**Calculated distance to the site's neighbours and substitution energy for tungsten-doped crystals**

We have now calculated the distance to the site's neighbours and substitution energy for 12 tungsten-doped crystals, using PET-OMat-S in UPET, and the results are collected in the table.

```
crystal  crystal structure                                                                defect  mean distance to neighbours (Å)  substitution energy (eV)
ZrHfN2                 P-1                                             W-doped, cell of 32 atoms                             2.28                       3.6
SiC                 P6_3mc                                             W-doped, cell of 32 atoms                             2.00                       3.8
HfCoSi        half-Heusler                                             W-doped, cell of 24 atoms                             2.39                      −0.1
ZnTe           zinc blende                                             W-doped, cell of 32 atoms                             2.70                       4.4
InN               wurtzite                                             W-doped, cell of 36 atoms                             1.92                       0.6
NbP                 I4_1md                                             W-doped, cell of 36 atoms                             2.52                       1.1
Fe                     bcc                                             W-doped, cell of 32 atoms                             2.50                       0.1
Nb                  I4/mmm    W-doped, +1.5% biaxial strain in the (001) plane, cell of 32 atoms                             3.04                       0.0
GaN               wurtzite  W-doped, +0.75% biaxial strain in the (0001) plane, cell of 36 atoms                             2.03                       3.7
MoB2                  R-3m                                             W-doped, cell of 24 atoms                             2.35                       0.3
ScAl             CsCl type                                             W-doped, cell of 32 atoms                             2.85                       2.0
NbCr2          cubic Laves                                             W-doped, cell of 24 atoms                             2.54                       0.3
```

None of the other crystals reaches the distance to the site's neighbours of W-doped Nb, which is 3.04 Å, and none goes below that of W-doped InN, which is 1.92 Å. The distance to the site's neighbours and the substitution energy don't seem to be connected in any clear way here. If we take only the 3 crystals that contain nitrogen, their mean distance to the site's neighbours is 2.08 Å, while the rest of the table averages 2.54 Å.

We treat the defects as neutral, with energies given for exchange of atoms with the pure elements.